Crystals of space group Pnc2, calculated lattice parameter c and electronic permittivity

Entries: 8 crystals of space group Pnc2. For each, lattice parameter c and electronic permittivity as calculated with PBE (VASP 6.6.1).

```
crystal	c (Å)	electronic relative permittivity
SiGeO4	5.24	4.03
SnSiO4	5.66	4.26
HfGeO4	5.48	4.77
TiSnO4	5.75	5.59
TiSiO4	5.22	5.68
HfTiO4	5.72	5.70
ZrTiO4	5.72	5.95
TiGeO4	5.45	6.01
```

- In this set, lattice parameter c does not follow electronic permittivity in any clear way.
- Replacing one element down its group does not move the electronic permittivity consistently: TiSiO4 5.68, TiGeO4 6.01, TiSnO4 5.59.
- Of all entries, TiGeO4 has the highest electronic permittivity and SiGeO4 the lowest (6.01 and 4.03).